### Calculated maximum zone-centre phonon frequency without LO shift, minimum optical phonon frequency and band gap for crystals that contain thallium

None of the numbers in this table were measured. They are the maximum zone-centre phonon frequency without LO shift, minimum optical phonon frequency and band gap of 12 crystals that contain thallium, computed with PBEsol in Quantum ESPRESSO.

```
crystal         structure  max. phonon at Γ, no LO shift (cm⁻¹)  min. optical phonon at Γ (cm⁻¹)  band gap (eV)
Li2MgTl           Heusler                                322.19                           133.82           0.00
TlNi2S2            I4/mmm                                316.11                            46.40           0.00
TlPd3              I4/mmm                                196.01                           121.92           0.00
Sc3TlB              Pm-3m                                463.15                            98.74           0.00
La2MgTl           Heusler                                185.33                            77.95           0.00
ScTlSeS               R3m                                290.89                            51.12           0.52
NbTlPt       half-Heusler                                180.37                           149.10           0.70
Tl2BrF             P4/mmm                                 95.30                          -111.23           1.22
TlAgI2             I4/mcm                                137.28                            19.42           1.23
NbTlO4               Cmmm                                737.03                           -92.29           1.37
AlTlF4             P4/mmm                                613.39                            21.86           4.16
CaTlF3   cubic perovskite                                415.36                           -56.46           4.33
```

There is a general tendency in the table for a larger band gap to go along with a lower minimum optical phonon frequency. Compare NbTlPt and TlNi2S2: the band gap is larger for NbTlPt (0.70 eV, against 0.00 eV), while the minimum optical phonon frequency is higher (149.10 cm⁻¹, against 46.40 cm⁻¹). A further exception appears with AlTlF4 and Tl2BrF. The band gap of AlTlF4 is larger, at 4.16 eV compared with 1.22 eV for Tl2BrF, but its minimum optical phonon frequency, 21.86 cm⁻¹, is higher than that of Tl2BrF, which is -111.23 cm⁻¹. The 3 crystals that contain fluorine have a mean band gap of 3.24 eV, while the rest average 0.42 eV. Tl2BrF and TlAgI2 are a near match in band gap (1.22 eV and 1.23 eV) but not in minimum optical phonon frequency, which is -111.23 cm⁻¹ for Tl2BrF and 19.42 cm⁻¹ for TlAgI2.

If any phonon frequency in the table is negative, the structure has an imaginary mode. That is enough to say that the crystal is not stable in this form.